Densities across crystals that contain oxygen, calculated values

The table below lists the densities of 18 crystals that contain oxygen, which I calculated with PET-OMat-S in UPET 0.3.1. Unlike the calculated columns, the mean atomic mass needs nothing beyond the formula.

| crystal | mean atomic mass (u) | density (g/cm³) |
|---|---|---|
| Ta2FeRuPb4O12 (I4/mmm) | 77 | 9.666 |
| ZrSeO (P4/nmm) | 62 | 6.764 |
| ZrHfO4 (Pmmn) | 56 | 8.101 |
| W2GeSnO10 (Pm) | 51 | 4.563 |
| Ta2MnFeO8 (Cm) | 50 | 6.291 |
| LaAl2BiO6 (P4_2/mcm) | 50 | 7.473 |
| Zr3WO8 (P1) | 49 | 6.777 |
| BaCaNb2O6 (P4/mmm) | 46 | 5.533 |
| HfSiO4 (I4_1/a) | 45 | 7.583 |
| MoO2 (fluorite) | 43 | 6.820 |
| MgZnSn2O6 (R3) | 42 | 5.936 |
| ZrHfTi2O8 (P1) | 41 | 6.139 |
| AlInO3 (P6_3/mmc) | 38 | 5.606 |
| ZrTiZn2O6 (C2/m) | 37 | 4.729 |
| Ca4P2O (I4/mmm) | 34 | 2.575 |
| MgCuO2 (P-6m2) | 30 | 4.450 |
| Fe2PO5 (I4_1/amd) | 28 | 4.027 |
| CO2 (P6_3/mmc) | 15 | 2.296 |

Crystals with a higher mean atomic mass tend to have a higher density as well, though not in every case. I find that W2GeSnO10 and MoO2 break the tendency. W2GeSnO10 has the higher mean atomic mass (51 u to 43 u), while its density, 4.563 g/cm³, is lower than that of MoO2, 6.820 g/cm³.

The volume per atom of W2GeSnO10 is 18.7 Å³, while that of MoO2 is 10.4 Å³. This is why W2GeSnO10 is less dense than MoO2 despite its heavier atoms. ZrSeO and HfSiO4 are a second exception: ZrSeO has the higher mean atomic mass (62 u against 45 u), yet its density of 6.764 g/cm³ is lower than the 7.583 g/cm³ of HfSiO4. The atoms of ZrSeO are heavier than those of HfSiO4, yet ZrSeO is less dense. Each atom takes up more room (15.2 Å³ against 9.9 Å³), and that explains it.